# Computed minimum direct gaps for crystals of space group P4/nmm that contain fluorine

The following table contains calculated minimum direct gaps for 11 crystals of space group P4/nmm that contain fluorine. The calculations were done with PBE0 in VASP 6.6.1. All calculations used structures that had previously been relaxed with PBEsol. The column with the mean atomic mass is determined by the formula of each crystal rather than by the calculations.

| crystal | mean atomic mass (u) | minimum direct gap (eV) |
|---|---|---|
| BaAuTeF | 120.2 | 2.183 |
| BaCuTeF | 86.9 | 2.578 |
| BaAgTeF | 97.9 | 3.223 |
| BaCuSeF | 74.7 | 3.240 |
| BaCuSF | 63.0 | 3.466 |
| BaLiTeF | 72.7 | 4.108 |
| BaBrF | 78.7 | 6.764 |
| BaClF | 63.9 | 7.551 |
| SrMgF4 | 31.3 | 8.893 |
| BaSrF4 | 50.2 | 9.680 |
| SrCaF4 | 33.9 | 9.954 |

There is a general tendency for the mean atomic mass to be lower when the minimum direct gap is larger. This does not hold for BaBrF and BaCuSF. Although the minimum direct gap of BaBrF is larger (6.764 eV compared with 3.466 eV), its mean atomic mass of 78.7 u is higher than the 63.0 u of BaCuSF.

In this set, the minimum direct gap is largest for SrCaF4 and smallest for BaAuTeF. The minimum direct gap decreases monotonically along BaCuSF 3.466 eV, BaCuSeF 3.240 eV, BaCuTeF 2.578 eV, where only one element changes down a group. Averaged over the 3 crystals that contain strontium, the minimum direct gap is 9.509 eV. For the remaining crystals, the mean is 4.139 eV.